Calculations with revPBE+D3(BJ) in GPAW 26.7.0 gave the minimum direct gaps of 7 crystals that contain magnesium. The table shows the results. All structures were first relaxed with PBE. The calculations here used those structures. The column for mean atomic mass does not come from the calculations. It is taken from the formula.

```
crystal,structure,minimum direct gap (eV),mean atomic mass (u)
CaLi2MgP2O8,P-3,5.81,19.2
BaLi2MgP2O8,P-3,5.95,26.1
Mg2ZnCdO4,Pm,1.29,36.3
CsMgBr3,P6_3/mmc,4.19,79.4
MgZnGeO4,I2_12_12_1,2.67,32.3
Li2MgPbP2O8,P-3,4.93,31.1
MgSnAs2,I-42d,0.48,73.2
```

There is an inverse trend between the mean atomic mass and the minimum direct gap. Crystals with a higher mean atomic mass mostly show a smaller minimum direct gap. CsMgBr3 and Mg2ZnCdO4 break the pattern. The mean atomic mass is 79.4 u for CsMgBr3 and 36.3 u for Mg2ZnCdO4. The minimum direct gap is 4.19 eV for CsMgBr3 and 1.29 eV for Mg2ZnCdO4, so that of CsMgBr3 is larger.